# Calculated work function and density of states near the Fermi level of films that contain nickel

The table below lists the work function and density of states near the Fermi level of 15 films that contain nickel, calculated with r2SCAN in VASP 6.6.1. Before these calculations, the structures were relaxed with a different method, PBEsol.

| crystal | crystal structure | film | work function (eV) | DOS within 0.2 eV of the Fermi level (states/eV per atom) |
|---|---|---|---|---|
| CoNi2Pt2(010) | Imm2 | 5.4 Å | 5.067 | 1.0 |
| NiPdGe2(100) | Pmn2_1 | 3.5 Å | 5.013 | 0.5 |
| NiSi(100) | Pmmn | 5.9 Å | 4.968 | 0.3 |
| NiMoP2(11-20) | P6_3/mmc | 8.3 Å | 4.723 | 0.5 |
| Ni2SiGe(100) | P2_1 | 9.2 Å | 4.709 | 0.3 |
| NiPd(001) | C2/m | 13.0 Å | 4.686 | 1.0 |
| NiSbS(001) | P2_13 | 5.9 Å | 4.645 | 0.6 |
| Be3Ni(100) | I4/mmm | 7.8 Å | 4.593 | 0.3 |
| TiNiSi2(100) | Pmn2_1 | 3.8 Å | 4.556 | 0.5 |
| CoNi2Si3(001) | – | 8 Å, Co at the surface | 4.547 | 0.4 |
| NiCu6(001) | C2/m | 15.0 Å | 4.522 | 0.4 |
| Al4Ni3Pt(100) | Cmmm | 8.7 Å | 4.300 | 0.5 |
| ZrNi(001) | Cmcm | 10.0 Å | 3.934 | 0.8 |
| CaNi2P2(100) | I4/mmm | 5.8 Å | 3.883 | 0.4 |
| La2Ni2I(11-20) | P-6m2 | 8.1 Å | 2.963 | 1.1 |

The work function and the density of states near the Fermi level vary largely independently of each other in these data. La2Ni2I(11-20) shows the smallest work function (2.963 eV), and CoNi2Pt2(010) the largest (5.067 eV).